The distance to the site's neighbours and change in volume per atom given here for 9 point defects in crystals that contain nickel are calculated values (PET-OMat-S, UPET 0.3.1).

```
crystal,crystal structure,defect,mean distance to neighbours (Å),change in volume (%)
HfNi2Si2,I4/mmm,"Mn-doped, cell of 25 atoms",2.27,0.455
VCoNiSi3,R3m,25% Ru,2.42,2.634
AlCo2Ni,I4/mmm,"Cu-doped, cell of 32 atoms",2.54,0.371
Fe5Ni3,C222,"10% Zn, +2% biaxial strain in the (001) plane",2.54,0.662
TaNi3,Pmmn,"Nb-doped, cell of 32 atoms",2.61,0.073
Fe2Co6NiSi3,P-3m1,16.7% Ge,2.62,1.063
NiRuSi2,P2_1,"Au-doped, −2% biaxial strain in the (001) plane, cell of 32 atoms",2.70,1.890
NbAl2Ni,I-4m2,"Hg-doped, cell of 36 atoms",2.82,1.214
Sc6NiTe2,P-62m,"Br-doped, cell of 27 atoms",3.03,-0.694
```

Sorting the crystals by distance to the site's neighbours does not produce any clear ordering in change in volume per atom. With 3.03 Å, the distance to the site's neighbours of Br-doped Sc6NiTe2 is the largest in the set. With 2.27 Å, that of Mn-doped HfNi2Si2 is the smallest. A mean distance to the site's neighbours of 2.50 Å is found for the 4 crystals that contain silicon, and one of 2.71 Å for the rest.